Results for crystals of three elements, band gaps

Below you'll find band gaps of 8 crystals of three elements, as calculated with r2SCAN in VASP. Before these runs, all structures were relaxed with PBEsol. Keep in mind that the mean atomic mass is simply worked out from the formula.

```
crystal          structure  band gap (eV)  mean atomic mass (u)
AlCoO3    cubic perovskite           0.00                 26.78
CoRuSi4               R-3m           0.00                 45.39
GdCo2Ge2            I4/mmm           0.00                 84.08
SrCd2As2             P-3m1           0.78                 92.46
Y2AlN3               P-3m1           0.87                 41.14
Al2GaSb3              P3m1           0.88                 81.49
Ca3SbP                Pmm2           0.52                 54.59
CoCu2Ag               Pmm2           0.00                 73.47
```

No clear trend links band gap to mean atomic mass in this set. Take Y2AlN3 and Al2GaSb3: almost equal in band gap, at 0.87 eV and 0.88 eV, but clearly apart in mean atomic mass, at 41.14 u and 81.49 u. The 4 crystals that contain cobalt have a mean band gap of 0.00 eV, the others one of 0.76 eV.